Calculated densities of 10 crystals that contain carbon. Method PBE+D4, program unnamed. Unlike the other columns, mean atomic mass follows directly from the formula.

| crystal | density (g/cm³) | mean atomic mass (u) |
|---|---|---|
| Pd3PbC (Pm-3m) | 11.69 | 107.7 |
| TaC (rock salt) | 14.49 | 96.5 |
| HfC (Imm2) | 12.77 | 95.3 |
| HfC (rock salt) | 12.77 | 95.3 |
| NbC (rock salt) | 7.86 | 52.5 |
| ZrC (rock salt) | 6.67 | 51.6 |
| TiC (rock salt) | 4.98 | 29.9 |
| SiC (wurtzite) | 3.23 | 20.0 |
| MgC2 (P4_2/mnm) | 2.08 | 16.1 |
| CO2 (I-42d) | 3.16 | 14.7 |

The highest density belongs to TaC at 14.49 g/cm³, the lowest density to MgC2 at 2.08 g/cm³. Mostly, a crystal with a higher density also has a higher mean atomic mass. For HfC (Imm2) the density is higher than for Pd3PbC (12.77 g/cm³, 11.69 g/cm³), but the mean atomic mass is lower (95.3 u, 107.7 u). The volume per atom explains the lower density of Pd3PbC relative to HfC (Imm2): 15.3 Å³ versus 12.4 Å³, enough to outweigh its heavier atoms. TiC 4.98 g/cm³, ZrC 6.67 g/cm³, HfC (rock salt) 12.77 g/cm³: only one element changes, down a group, and density increases each time.